### Work function and density of states near the Fermi level of films with (100) faces

Calculations with PW91, run in GPAW 26.7.0, provide the work function and density of states near the Fermi level of the 8 films with (100) faces in the table below. We use crystal structures that PBEsol relaxed beforehand.

```
crystal       crystal structure                    film  work function (eV)  DOS within 0.2 eV of the Fermi level (states/eV per atom)
TaW(100)                   C2/m                   6.4 Å               4.070                                                      1.167
Ti3VSi2(100)                  –  10 Å, V at the surface               3.896                                                      1.020
CaLi2(100)               I4/mmm                   9.5 Å               2.900                                                      0.790
TiSi2(100)                 Fddd                   3.6 Å               3.925                                                      0.637
MoSiGe(100)                I4mm                  11.4 Å               4.718                                                      0.593
CoPdSi2(100)               P2_1                  13.8 Å               4.681                                                      0.476
Mo2SeO3(100)                  –  9 Å, Se at the surface               4.965                                                      0.416
PtSi(100)                  Pnma                  11.1 Å               5.009                                                      0.296
```

When we move to crystals whose density of states near the Fermi level is higher, the work function mostly becomes smaller. Compare TaW(100) with CaLi2(100): the density of states near the Fermi level is 1.167 states/eV per atom for TaW(100) and 0.790 states/eV per atom for CaLi2(100), while the work function is 4.070 eV and 2.900 eV. So the crystal with the higher density of states near the Fermi level here has the larger work function. The density of states near the Fermi level ranges from 0.296 states/eV per atom for PtSi(100) to 1.167 states/eV per atom for TaW(100).